### A computational survey of effective electron mass, minimum direct gap and effective hole mass in crystals of three elements

For 8 crystals of three elements, the effective electron mass, minimum direct gap and effective hole mass were determined by calculation. The method was PBEsol and the code was GPAW with local orbitals. All structures had been optimised with r2SCAN before the present calculations. The mean atomic mass listed in the table is obtained from the composition alone and not from the calculations.

| crystal | structure | electron mass (mₑ) | minimum direct gap (eV) | mean atomic mass (u) | hole mass (mₑ) |
|---|---|---|---|---|---|
| Li2HCl | R-3m | 0.417 | 3.96 | 12.6 | 0.8 |
| SiGe3O8 | C2/m | 0.289 | 2.13 | 31.2 | 1.2 |
| TiSnO3 | I4/m | 0.979 | 1.21 | 42.9 | 0.7 |
| NaInS2 | I-42d | 0.298 | 1.95 | 50.5 | 0.6 |
| NaInSe2 | I-42d | 0.207 | 1.41 | 73.9 | 0.5 |
| ZnHgS2 | Cm | 0.063 | 0.41 | 82.5 | 0.2 |
| Zn5Te4Se | Cm | 0.082 | 1.05 | 91.6 | 0.2 |
| TlPbI3 | Cmcm | 0.330 | 2.03 | 158.5 | 0.8 |

In broad terms, the minimum direct gap tends to be larger where the effective hole mass is larger. SiGe3O8 and Li2HCl run counter to this tendency. The effective hole mass of SiGe3O8 (1.2 mₑ) exceeds that of Li2HCl (0.8 mₑ), whereas the minimum direct gap of SiGe3O8 (2.13 eV) is smaller than that of Li2HCl (3.96 eV).